**Computed formation energy and density of crystals of space group R3m**

For 13 crystals of space group R3m, the formation energy and density were computed with HSE06 in VASP 6.6.1. The table shows them. The mean atomic masses are taken from the formulas and were not calculated.

<table>
<tr><th>crystal</th><th>mean atomic mass (u)</th><th>formation energy (eV/atom)</th><th>density (g/cm³)</th></tr>
<tr><td>In4CdP4S</td><td>73</td><td>-0.4025</td><td>4.7</td></tr>
<tr><td>Sn4S7O</td><td>60</td><td>-0.5152</td><td>4.4</td></tr>
<tr><td>Ga4CdSb4Se</td><td>96</td><td>-0.3429</td><td>5.5</td></tr>
<tr><td>In7As3P4</td><td>82</td><td>-0.3392</td><td>5.1</td></tr>
<tr><td>CuSiPS</td><td>39</td><td>-0.4180</td><td>3.6</td></tr>
<tr><td>GaAsO3</td><td>39</td><td>-1.5268</td><td>5.1</td></tr>
<tr><td>ZnAlSbTe</td><td>85</td><td>-0.4383</td><td>4.9</td></tr>
<tr><td>AlCdPS</td><td>51</td><td>-0.7388</td><td>3.7</td></tr>
<tr><td>NaAsSe2</td><td>64</td><td>-0.5026</td><td>4.6</td></tr>
<tr><td>ZnIn4As4S</td><td>86</td><td>-0.4311</td><td>5.3</td></tr>
<tr><td>GaHgSbSe</td><td>118</td><td>-0.3255</td><td>6.7</td></tr>
<tr><td>ZnAl4As4S</td><td>51</td><td>-0.6968</td><td>3.8</td></tr>
<tr><td>InAsO3</td><td>48</td><td>-1.4318</td><td>5.0</td></tr>
</table>

As a tendency, a higher density goes with a higher mean atomic mass. Not every pair follows the tendency. GaAsO3 has a higher density than Sn4S7O (5.1 g/cm³ against 4.4 g/cm³), yet its mean atomic mass of 39 u is lower than the 60 u of Sn4S7O. Sn4S7O is less dense than GaAsO3 because its volume per atom is larger, 22.3 Å³ against 12.6 Å³. This holds although its atoms are heavier, as density is mean atomic mass over volume per atom. The density of In7As3P4 is 5.1 g/cm³, that of InAsO3 5.0 g/cm³, almost equal. Their mean atomic masses differ clearly, 82 u against 48 u. The mean density is 5.8 g/cm³ for the 3 crystals that contain gallium and 4.5 g/cm³ for the remainder. Of the crystals in the table, GaHgSbSe has the highest density, 6.7 g/cm³, and CuSiPS the lowest density, 3.6 g/cm³. The calculations do not establish that all of these crystals can be made. A few of them exist only on paper.